The table below lists defect formation energy, maximum shift of a host atom and outward shift of the neighbours for 8 point defects in crystals that contain gallium, all calculated with PBE+D3(BJ) in GPAW.

| crystal | crystal structure | defect | defect formation energy (eV) | max. shift of a host atom (Å) | mean outward shift of neighbours (Å) |
|---|---|---|---|---|---|
| GaInTeSe | P3m1 | Se-on-Te antisite (next to 3 Ga), cell of 32 atoms | -0.42 | 0.1 | -0.065 |
| Ga4TeSe3 | P3m1 | Ga-on-Te antisite, cell of 32 atoms | 2.14 | 0.2 | -0.166 |
| Ga4TeSeS2 | P3m1 | Se vacancy, cell of 31 atoms | 2.90 | 0.2 | -0.192 |
| Ga2SeS | P6_3mc | Se vacancy, −1.5% biaxial strain in the (0001) plane, cell of 31 atoms | 2.38 | 0.3 | -0.239 |
| Ga2TeSe | Cm | Te vacancy (site 2 of 3), cell of 35 atoms | 2.28 | 0.6 | -0.335 |
| Ga7InSe7S | P3m1 | Se vacancy (site 4 of 7), cell of 47 atoms | 2.87 | 0.4 | -0.367 |
| GaTlGe2Te2 | R3m | Ga vacancy, cell of 23 atoms | 1.92 | 0.7 | -0.461 |
| Ga8TeSe7 | P3m1 | Ga vacancy (site 2 of 8), cell of 47 atoms | 2.48 | 1.2 | -0.589 |

There is a general tendency for a larger outward shift of the neighbours to come with a smaller maximum shift of a host atom. Not every pair follows it. For the Te vacancy in Ga2TeSe the outward shift of the neighbours is -0.335 Å and for the Se vacancy in Ga7InSe7S it is -0.367 Å, but the maximum shift of a host atom of the Te vacancy in Ga2TeSe (0.6 Å) is larger than that of the Se vacancy in Ga7InSe7S (0.4 Å). Of all crystals in the table, the Ga vacancy in Ga8TeSe7 has the largest maximum shift of a host atom (1.2 Å) and the Se-on-Te antisite in GaInTeSe the smallest maximum shift of a host atom (0.1 Å). For the record: neutral defects only, and the energies assume atoms are exchanged with the pure elements.